Calculations with PBEsol in VASP 6.6.1 were carried out for 10 crystals of space group Immm that contain oxygen, and the resulting degree of spin polarisation near the Fermi level and density of states near the Fermi level are collected in the table.

| crystal | degree of spin polarisation (%) | DOS within 0.2 eV of the Fermi level (states/eV per atom) |
|---|---|---|
| Sr3Mn2O5 | 21.64 | 0.17 |
| SrY2CoO5 | 51.59 | 0.18 |
| Sr2MnO3 | 21.42 | 0.19 |
| BaY2CoO5 | 43.59 | 0.19 |
| BaY2MnO5 | 46.28 | 0.22 |
| BaY2FeO5 | 74.71 | 0.37 |
| Ca2FeO3 | 77.69 | 0.50 |
| Sr3Fe2O5 | 70.31 | 0.50 |
| Ca2CoO3 | 76.18 | 0.52 |
| Sr3Ni2O5 | 56.76 | 0.54 |

On the whole, density of states near the Fermi level increases along with degree of spin polarisation near the Fermi level: where the degree of spin polarisation near the Fermi level is higher, the density of states near the Fermi level is usually higher too. An exception is found for Ca2FeO3 and Sr3Ni2O5: Ca2FeO3 has the higher degree of spin polarisation near the Fermi level of the two (77.69 % against 56.76 %), yet its density of states near the Fermi level is lower (0.50 states/eV per atom against 0.54 states/eV per atom). Although the degree of spin polarisation near the Fermi level is nearly equal for BaY2FeO5 (74.71 %) and Ca2CoO3 (76.18 %), their density of states near the Fermi level differs clearly: 0.37 states/eV per atom against 0.52 states/eV per atom. A mean degree of spin polarisation near the Fermi level of 29.78 % is obtained for the 3 crystals that contain manganese, compared with 64.40 % for the others. Of all entries, Ca2FeO3 has the highest degree of spin polarisation near the Fermi level, at 77.69 %, while Sr2MnO3 has the lowest degree of spin polarisation near the Fermi level, at 21.42 %.